## A comparison of formation energy and maximum atomic spin moment across crystals of space group I4/mmm that contain zinc

The table below lists the formation energy and maximum atomic spin moment of 7 crystals of space group I4/mmm that contain zinc, as calculated with PBEsol in VASP 6.6.1. The column of mean atomic mass is obtained from the formula of each crystal rather than from the calculations.

```
crystal,formation energy (eV/atom),mean atomic mass (u),max. spin moment of an atom (μB)
Mn3Zn2O5,-1.2680,37.6,4.26
Mn3Zn,0.0900,57.5,2.35
Pr2ZnO4,-2.8246,58.7,1.82
Nd2ZnO4,-2.7979,59.7,2.82
Zn2Ni5Cu,-0.1173,61.0,0.29
NdZn2Si2,-0.4630,66.2,3.12
LaMn4Zn8,0.0148,67.8,2.63
```

In these data, knowledge of the maximum atomic spin moment gives little indication of the formation energy. The maximum atomic spin moment ranges from 0.29 μB for Zn2Ni5Cu to 4.26 μB for Mn3Zn2O5. A mean maximum atomic spin moment of 3.08 μB is found for the 3 crystals that contain manganese, as against 2.01 μB for the rest of the table.